The table below lists the maximum shift of a host atom and outward shift of the neighbours of 9 point defects in crystals that contain gallium, calculated with GFN1-xTB in tblite 0.8.0.

| crystal | crystal structure | defect | max. shift of a host atom (Å) | mean outward shift of neighbours (Å) |
|---|---|---|---|---|
| AlGa2As2P | P3m1 | Al vacancy, cell of 23 atoms | 0.066 | -0.1 |
| Al5GaAs6 | Cm | Ga-on-Al antisite (site 2 of 5), cell of 36 atoms | 0.068 | 0.1 |
| Ga3AlAs4 | P-43m | Ga-on-Al antisite, cell of 64 atoms | 0.069 | 0.1 |
| Al2GaAs3 | Cc | Al-on-Ga antisite, cell of 36 atoms | 0.073 | -0.1 |
| AlGa4In3P8 | Pm | Ga-on-In antisite (site 1 of 3), cell of 32 atoms | 0.166 | -0.1 |
| AlGa4As5 | R3m | Ga vacancy (site 4 of 4), cell of 39 atoms | 0.240 | -0.2 |
| Al2Ga4As3P3 | P1 | P-on-Ga antisite (site 2 of 4), cell of 36 atoms | 0.264 | 0.0 |
| Ga3As2P | P3m1 | As vacancy (site 1 of 2), cell of 23 atoms | 0.788 | -0.3 |
| AlGa2InAs4 | R3m | As vacancy (next to 4 Ga), cell of 31 atoms | 0.861 | -0.4 |

At the top of the range for maximum shift of a host atom is the As vacancy in AlGa2InAs4, with 0.861 Å. At the bottom is the Al vacancy in AlGa2As2P, with 0.066 Å. There is a general tendency for the maximum shift of a host atom to fall as the outward shift of the neighbours rises: a larger outward shift of the neighbours mostly goes with a smaller maximum shift of a host atom. The trend does not hold everywhere. Compare the Ga-on-Al antisite in Ga3AlAs4 and the Al vacancy in AlGa2As2P, with an outward shift of the neighbours of 0.1 Å and -0.1 Å respectively. Although the Ga-on-Al antisite in Ga3AlAs4 has the larger outward shift of the neighbours, its maximum shift of a host atom of 0.069 Å is larger than the 0.066 Å found for the Al vacancy in AlGa2As2P.